### Calculated values of density of states near the Fermi level and work function across films with (010) faces

The table that follows reports the density of states near the Fermi level and work function of 10 films with (010) faces, each calculated with PBEsol in VASP.

```
crystal	crystal structure	film	DOS within 0.2 eV of the Fermi level (states/eV per atom)	work function (eV)
MnFeCo2B4(010)	–	8 Å, Mn at the surface	0.693	4.631
ZrTiSiGe(010)	P2_1/m	3.7 Å	1.050	4.017
AgMo(010)	P2_1/m	8.2 Å	0.606	4.545
TaWSi(010)	Ima2	6.0 Å	0.918	4.191
Fe2Co3W(010)	–	12 Å, W at the surface	1.214	4.946
HfWO4(010)	Cmmm	6.9 Å	0.713	3.831
TaNb2N3(010)	Amm2	7.3 Å	0.546	4.232
TiTaSi4(010)	Amm2	5.3 Å	0.639	4.676
HfTa3(010)	Cmmm	4.7 Å	1.763	4.577
AuPdSn8(010)	C222	11.5 Å	0.437	4.090
```

The data give no clear sign that the work function depends on the density of states near the Fermi level in this set. The values of the work function span from 3.831 eV, found for HfWO4(010), to 4.946 eV, found for Fe2Co3W(010).